Elastic constant C11, Poisson's ratio and mean nearest-neighbour distance in crystals of space group Pm-3m

The elastic constant C11, Poisson's ratio and mean nearest-neighbour distance of 17 crystals of space group Pm-3m follow. They were calculated with MACE, using MACE-MPA-0.

\begin{tabular}{lrrr}
\hline
crystal & C11 (GPa) & Poisson's ratio & mean nearest-neighbour distance (Å) \\
\hline
Zn8AgAu7 & 117 & 0.4356 & 2.7545 \\
Te & 74 & 0.3885 & 3.1951 \\
YB6 & 369 & 0.3638 & 1.8357 \\
Cr3AlN & 368 & 0.3524 & 2.0761 \\
Bi & 112 & 0.3447 & 3.2744 \\
CaB6 & 343 & 0.3312 & 1.8549 \\
Ti3AuC & 297 & 0.3178 & 2.2494 \\
ZnFe3N & 273 & 0.2926 & 2.0418 \\
Ta3WC4 & 735 & 0.2912 & 2.2224 \\
Ti3SnC & 236 & 0.2800 & 2.2830 \\
As & 217 & 0.2790 & 2.7249 \\
Sb & 126 & 0.2781 & 3.1061 \\
Ge4Se3S & 160 & 0.2746 & 2.8081 \\
La3InC & 90 & 0.2613 & 2.8018 \\
Mn3GaC & 287 & 0.2611 & 2.0926 \\
Sr4SeS3 & 101 & 0.2239 & 3.0630 \\
Sc3InN4 & 362 & 0.2016 & 2.2777 \\
\hline
\end{tabular}

There is a negative tendency. Where the elastic constant C11 is higher, the mean nearest-neighbour distance is mostly smaller. An exception: Ta3WC4 has a higher elastic constant C11 than CaB6 (735 GPa against 343 GPa). Its mean nearest-neighbour distance is larger all the same (2.2224 Å against 1.8549 Å). Of all entries, Bi has the largest mean nearest-neighbour distance: 3.2744 Å. At the other end is YB6, with 1.8357 Å.